## Data brief: density of states near the Fermi level and Fermi velocity of crystals that contain nitrogen

The density of states near the Fermi level and Fermi velocity of 8 crystals that contain nitrogen were computed at the r2SCAN+rVV10 level with VASP. The table below gives the results. Before these calculations, the structures were relaxed with PBE. No calculation was needed for the mean atomic mass, which followed from the formula.

```
crystal    structure  DOS within 0.2 eV of the Fermi level (states/eV per atom)  mean Fermi velocity (×10⁵ m/s)  mean atomic mass (u)
HfN        rock salt                                                       0.30                            10.9                 96.25
HfN      zinc blende                                                       0.30                             7.8                 96.25
In2SbN          R-3m                                                       0.39                             7.2                 91.35
WMoSiN          Pmm2                                                       0.40                             3.9                 80.47
HfNbN2         P-6m2                                                       0.34                             4.6                 74.85
CrWSiN          Pmm2                                                       0.47                             2.9                 69.48
MoN        NiAs type                                                       0.46                             7.2                 54.98
ZrMoN2         P-3m1                                                       0.30                             3.7                 53.80
```

The Fermi velocity was highest for HfN (rock salt), with 10.9 ×10⁵ m/s, and lowest for CrWSiN, with 2.9 ×10⁵ m/s. A higher mean atomic mass tended to go with a higher Fermi velocity. Against this, WMoSiN had a higher mean atomic mass than MoN (80.47 u and 54.98 u), while its Fermi velocity was lower (3.9 ×10⁵ m/s and 7.2 ×10⁵ m/s). For the 3 entries that contain hafnium, the mean Fermi velocity came to 7.8 ×10⁵ m/s. For the others it came to 5.0 ×10⁵ m/s.